Overview of point defects in crystals that contain arsenic with calculated outward shift of the neighbours, maximum shift of a host atom and defect formation energy

Below are 10 point defects in crystals that contain arsenic, each with its outward shift of the neighbours, maximum shift of a host atom and defect formation energy as calculated with PBEsol in GPAW.

| crystal | crystal structure | defect | mean outward shift of neighbours (Å) | max. shift of a host atom (Å) | defect formation energy (eV) |
|---|---|---|---|---|---|
| AlAs | wurtzite | As vacancy, cell of 47 atoms | −0.3 | 0.3 | 4.00 |
| BiAs | R3m | Bi-on-As antisite, cell of 32 atoms | 0.2 | 0.2 | 0.47 |
| Ga3SbAs2 | Cm | Sb-on-As antisite (site 1 of 4), cell of 36 atoms | 0.1 | 0.1 | 0.44 |
| Li6SbAs | R-3m | As vacancy, cell of 31 atoms | 0.0 | 0.1 | 3.65 |
| Al3AsP2 | P3m1 | As-on-Al antisite (next to 1 As and 3 P), −1.2% biaxial strain in the (0001) plane, cell of 24 atoms | 0.1 | 0.1 | 2.43 |
| Ga3AlAs4 | Pmm2 | Al-on-As antisite (next to 2 Al and 2 Ga), cell of 32 atoms | 0.1 | 0.1 | 3.12 |
| AlGa2InAs4 | P3m1 | As-on-Ga antisite (site 2 of 2), cell of 32 atoms | 0.1 | 0.1 | 1.70 |
| Ca3Ag3AsP2 | P-6 | Ca vacancy, cell of 26 atoms | 0.0 | 0.1 | 3.85 |
| KZn4As3 | P4/mmm | K vacancy, cell of 31 atoms | 0.0 | 0.1 | 1.90 |
| TaNbAsP | Imm2 | As vacancy, cell of 35 atoms | 0.0 | 0.0 | 4.08 |

The highest defect formation energy belongs to the As vacancy in TaNbAsP (4.08 eV), the lowest to the Sb-on-As antisite in Ga3SbAs2 (0.44 eV). Where the outward shift of the neighbours is larger, the defect formation energy is mostly lower. The tendency does not hold between the Al-on-As antisite in Ga3AlAs4 and the K vacancy in KZn4As3: the outward shift of the neighbours is 0.1 Å for the Al-on-As antisite in Ga3AlAs4 and 0.0 Å for the K vacancy in KZn4As3, but the defect formation energy is 3.12 eV for the Al-on-As antisite in Ga3AlAs4 and 1.90 eV for the K vacancy in KZn4As3, so the Al-on-As antisite in Ga3AlAs4 has the higher defect formation energy. Averaged over the 3 crystals that contain phosphorus, the defect formation energy is 3.45 eV, compared with 2.18 eV for the rest. Defect energies here are for neutral defects, with the pure elements as the reference for added or removed atoms.